# Calculated distance to the site's neighbours, maximum gap near the Fermi level and change in volume per atom for point defects in crystals that contain arsenic

For 12 point defects in crystals that contain arsenic, the table gives the distance to the site's neighbours, maximum gap near the Fermi level and change in volume per atom as calculated with r2SCAN in VASP 6.6.1.

| crystal | crystal structure | defect | mean distance to neighbours (Å) | max. gap near the Fermi level (eV) | change in volume (%) |
|---|---|---|---|---|---|
| In4AsP3 | I-42m | Te-doped, cell of 32 atoms | 2.87 | 0.645 | 3.109 |
| AlInAsP | Pmm2 | Sn-doped, cell of 32 atoms | 2.65 | 1.195 | 2.128 |
| Al5B2As5P2 | R3m | Pb-doped, cell of 42 atoms | 2.69 | 0.516 | 1.873 |
| AlInAs2 | R3m | 7.14% Sn | 2.69 | 0.673 | 1.708 |
| Ga6SbAs5 | P31m | Cd-doped, cell of 36 atoms | 2.60 | 0.556 | 1.034 |
| AlAs | zinc blende | Si-doped, cell of 54 atoms | 2.43 | 1.615 | 0.138 |
| Ga5As3P2 | I-4m2 | Si-doped, cell of 30 atoms | 2.38 | 1.352 | -0.176 |
| Ga3InAs4 | P-43m | 12.5% Si | 2.44 | 0.396 | -0.456 |
| Al3AsP2 | P3m1 | Se-doped, cell of 24 atoms | 2.52 | 1.730 | -0.464 |
| Al3Ga4As7 | R3m | P-doped, cell of 42 atoms | 2.39 | 1.347 | -0.568 |
| K3Ag3As2 | R-3m | S-doped, cell of 32 atoms | 2.52 | 1.381 | -0.676 |
| Al3CuAs2Se2 | P-4m2 | S-doped, cell of 32 atoms | 2.44 | 1.065 | -0.742 |

- The change in volume per atom ranges from -0.742 % for S-doped Al3CuAs2Se2 to 3.109 % for Te-doped In4AsP3.
- On the whole, the crystals with the larger distance to the site's neighbours also have the larger change in volume per atom.
- Compare S-doped K3Ag3As2 and Si-doped Ga5As3P2. The distance to the site's neighbours of S-doped K3Ag3As2 is larger, 2.52 Å against 2.38 Å, but its change in volume per atom is smaller: -0.676 % against -0.176 %.
- On average, the change in volume per atom is 1.622 % for the 4 crystals that contain indium and 0.052 % for the others.